Table of band gap, ionisation energy and surface energy for films with (100) faces that contain tellurium

Here are calculated band gap, ionisation energy and surface energy for 15 films with (100) faces that contain tellurium. The calculations were done with r2SCAN in VASP.

| crystal | crystal structure | film | band gap (eV) | ionisation energy (eV) | surface energy (J/m²) |
|---|---|---|---|---|---|
| Cd6TeS5(100) | C2 | 12.6 Å | 1.69 | 5.929 | 0.444 |
| SnPbTeSe(100) | P4/nmm | 8.8 Å | 0.78 | 4.514 | 0.228 |
| Cu2SnTe3(100) | Imm2 | 4.3 Å | 0.47 | 4.675 | 0.314 |
| Cu2SiTe3(100) | Imm2 | 4.2 Å | 0.88 | 4.758 | 0.304 |
| CdAg2SiTe4(100) | I-42m | 12.5 Å | 1.01 | 5.639 | 0.453 |
| Cd3TeSeS(100) | Imm2 | 6.5 Å | 1.62 | 5.580 | 0.364 |
| Cd5TeSe2S2(100) | I-4m2 | 8.6 Å | 1.53 | 5.652 | 0.353 |
| MgHg2Te3(100) | I-4m2 | 6.9 Å | 1.29 | 5.267 | 0.243 |
| Hg3Te2Se(100) | I-4m2 | 4.5 Å | 1.23 | 5.267 | 0.129 |
| MgZn2Te3(100) | Imm2 | 6.5 Å | 2.18 | 5.611 | 0.355 |
| Mg2Cd2HgTeSe4(100) | C2 | 9.7 Å | 1.55 | 6.091 | 0.606 |
| ThSbTe(100) | P4/nmm | 8.8 Å | 0.55 | 4.411 | 0.685 |
| Ag2HgSiTe4(100) | I-42m | 9.4 Å | 0.45 | 5.394 | 0.399 |
| Zn5TeSe2S2(100) | Imm2 | 6.0 Å | 1.91 | 5.399 | 0.446 |
| ZnCdTe2(100) | Pmn2_1 | 6.8 Å | 2.39 | 5.702 | 0.255 |

Of all entries, ZnCdTe2(100) has the largest band gap, at 2.39 eV, and Ag2HgSiTe4(100) has the smallest, at 0.45 eV. Crystals with a larger band gap mostly have a higher ionisation energy as well, though not in every case. MgZn2Te3(100) does not fit the trend. Compared with Mg2Cd2HgTeSe4(100), its band gap is larger (2.18 eV against 1.55 eV), while its ionisation energy is lower (5.611 eV against 6.091 eV). I also found Zn5TeSe2S2(100) and Cd5TeSe2S2(100) going against it. With 1.91 eV against 1.53 eV, Zn5TeSe2S2(100) has a larger band gap than Cd5TeSe2S2(100), while its ionisation energy of 5.399 eV is lower than that of Cd5TeSe2S2(100), which is 5.652 eV. For the crystals that contain zinc, 3 in all, the band gap averages 2.16 eV. For the remaining ones it averages 1.09 eV.